## Electron affinity, ionisation energy and band gap for a set of films with (11-20) faces: calculated values

The following table contains 11 films with (11-20) faces. For each, the electron affinity, ionisation energy and band gap were computed with rSCAN in VASP 6.6.1. The geometries were taken from an earlier relaxation carried out with PBEsol.

| crystal | crystal structure | film | electron affinity (eV) | ionisation energy (eV) | band gap (eV) |
|---|---|---|---|---|---|
| HgS(11-20) | wurtzite | 8.3 Å | 4.754 | 6.0 | 1.23 |
| Al2AsP(11-20) | R3m | 11.8 Å | 4.450 | 5.8 | 1.38 |
| AlGaSbAs(11-20) | R3m | 12.6 Å | 4.175 | 5.1 | 0.91 |
| B2SbAs(11-20) | R3m | 3.5 Å | 4.109 | 5.4 | 1.26 |
| Ge2SnSe3(11-20) | P3m1 | 8.0 Å | 4.067 | 4.9 | 0.88 |
| In2CS(11-20) | P3m1 | 3.8 Å | 4.004 | 5.3 | 1.31 |
| Al2PN(11-20) | P3m1 | 8.6 Å | 3.781 | 5.3 | 1.50 |
| Al2SbP(11-20) | R3m | 4.1 Å | 3.730 | 5.8 | 2.10 |
| MgZnO2(11-20) | P3m1 | 9.8 Å | 3.456 | 6.0 | 2.59 |
| Sc3C2F(11-20) | P-3m1 | 5.0 Å | 3.138 | 3.6 | 0.44 |
| Mg4TeS3(11-20) | P3m1 | 8.3 Å | 2.995 | 6.0 | 3.04 |

A larger band gap mostly goes together with a higher ionisation energy in this table. The tendency does not hold for Al2PN(11-20) and HgS(11-20): with 1.50 eV the band gap of Al2PN(11-20) is larger than the 1.23 eV of HgS(11-20), while the ionisation energy of Al2PN(11-20), 5.3 eV, is lower than that of HgS(11-20), 6.0 eV.